I ran HSE06@PBE calculations in GPAW 26.7.0 for 12 films with (010) faces, and the table gives the minimum direct gap, ionisation energy and electron affinity that came out of them. For the structures themselves I relied on a prior relaxation with PBE.

```
crystal,crystal structure,film,minimum direct gap (eV),ionisation energy (eV),electron affinity (eV)
RbAuBr3(010),C2/m,7.5 Å,2.2,7.32,5.1
ZnCdO2(010),Pmc2_1,6.1 Å,2.3,7.21,5.0
ZnSiN2(010),Pna2_1,15.8 Å,4.2,7.11,3.2
Zn3HgS4(010),Cm,3.9 Å,3.6,6.98,3.4
Na3Ag2F5(010),Immm,7.3 Å,3.5,6.66,3.2
Mg3Zn3Se5S(010),Cm,18.5 Å,2.9,6.63,3.7
Zn4Te2SeS(010),Cm,10.4 Å,2.6,6.05,3.5
Al3GaAs3P(010),Cm,6.0 Å,1.1,5.77,4.8
AlGa3InAs5(010),Cm,4.1 Å,2.3,5.70,3.4
Al6SbAs4P(010),Cm,18.4 Å,1.9,5.55,4.1
LiSbSe2(010),Cm,5.7 Å,1.3,5.38,4.1
Ge2SnTe3(010),Cm,6.5 Å,1.0,5.02,4.2
```

On the whole, the minimum direct gap is smaller where the electron affinity is larger, though not in every case. Compare ZnCdO2(010) with LiSbSe2(010). Although ZnCdO2(010) has the larger electron affinity, 5.0 eV against 4.1 eV, its minimum direct gap of 2.3 eV is larger than that of LiSbSe2(010), 1.3 eV. The minimum direct gap ranges from 1.0 eV for Ge2SnTe3(010) to 4.2 eV for ZnSiN2(010). Of the crystals in the table, 5 contain zinc. Their mean minimum direct gap is 3.1 eV, while the others average 1.9 eV.